**Table of mean nearest-neighbour distance and Fermi velocity for crystals of three elements**

The table below gives calculated mean nearest-neighbour distance and Fermi velocity for 10 crystals of three elements, obtained with PBEsol as implemented in GPAW 26.7.0. Mean atomic masses are included for reference and are derived from the formulae, not from the calculations.

```
crystal     structure  mean nearest-neighbour distance (Å)  mean Fermi velocity (×10⁵ m/s)  mean atomic mass (u)
LuZnSn   half-Heusler                                 2.78                           6.472                   120
Ta2PtW         P4/mmm                                 2.78                           3.989                   185
AlIr2W        Heusler                                 2.67                           2.653                   149
FeCoPt2          Pmmm                                 2.64                           3.079                   126
ZrVSi2           Pmmm                                 2.64                           3.789                    50
CoNi2Pd         I-4m2                                 2.53                           2.702                    71
Co2SiGe        P4/mmm                                 2.45                           2.789                    55
NiCu2Sn         P-6m2                                 2.41                           5.650                    76
MgCuS2           C2/m                                 2.37                           4.582                    38
VSi2B             R3m                                 2.21                           4.665                    29
```

Crystals with a higher mean atomic mass generally also have a larger mean nearest-neighbour distance, although the pattern is not without exceptions. NiCu2Sn and ZrVSi2 go against this tendency. The mean atomic mass of NiCu2Sn is higher (76 u compared with 50 u), but its mean nearest-neighbour distance, at 2.41 Å, is smaller than the 2.64 Å of ZrVSi2.